The following table gives elastic constant C11, refractive index, maximum zone-centre phonon frequency without LO shift and bulk modulus for 9 crystals that contain lithium. These are calculated values, obtained with VASP at the PBE level.

\begin{tabular}{lrrrrr}
\hline
crystal & structure & C11 (GPa) & long-wavelength refractive index & max. phonon at Γ, no LO shift (cm⁻¹) & bulk modulus (GPa) \\
\hline
NaLiSiH6 & F-43m & 55.76 & 1.8 & 1898.30 & 30 \\
LiCdPO4 & I-4 & 83.97 & 1.7 & 965.59 & 58 \\
NaLiTa2O6 & R3 & 204.46 & 2.2 & 904.59 & 107 \\
LiTaO3 & R3c & 222.70 & 2.3 & 885.88 & 123 \\
LiBeAs & P4/nmm & 152.07 & 3.0 & 554.30 & 55 \\
LiBeSb & P6\_3/mmc & 143.58 & 3.8 & 545.71 & 38 \\
Li2SnF6 & P-31m & 94.45 & 1.5 & 537.35 & 57 \\
Li2ClF & P4/mmm & 82.75 & 1.6 & 476.38 & 41 \\
LiBr & rock salt & 42.63 & 1.8 & 141.85 & 26 \\
\hline
\end{tabular}

The data suggest that the bulk modulus is generally higher for crystals with a higher elastic constant C11. LiBeAs and LiCdPO4 are an exception: the elastic constant C11 of LiBeAs is higher (152.07 GPa against 83.97 GPa), but its bulk modulus of 55 GPa is lower than that of LiCdPO4 (58 GPa).